My calculations with RPBE in VASP 6.6.1 gave the work function and density of states near the Fermi level of the 6 films with (001) faces shown in the table. The atomic positions and cell shapes come from a relaxation that I had done before with LDA.

\begin{tabular}{lrrrr}
\hline
crystal & crystal structure & film & work function (eV) & DOS within 0.2 eV of the Fermi level (states/eV per atom) \\
\hline
PdSe2(001) & Pa-3 & 6.1 Å & 4.815 & 0.24 \\
PdSi(001) & Pnma & 12.1 Å & 4.467 & 0.42 \\
Ti2N(001) & I4\_1/amd & 8.7 Å & 3.378 & 0.53 \\
MnGe(001) & P2\_13 & 6.9 Å & 4.161 & 0.69 \\
Al2CoRu(001) & P2\_1 & 4.7 Å & 4.224 & 1.14 \\
CoNi2CuPt2(001) & – & 12 Å, Co at the surface & 5.083 & 1.21 \\
\hline
\end{tabular}

The work function ranges from 3.378 eV for Ti2N(001) to 5.083 eV for CoNi2CuPt2(001). The work function and the density of states near the Fermi level do not seem to be related in any clear way here.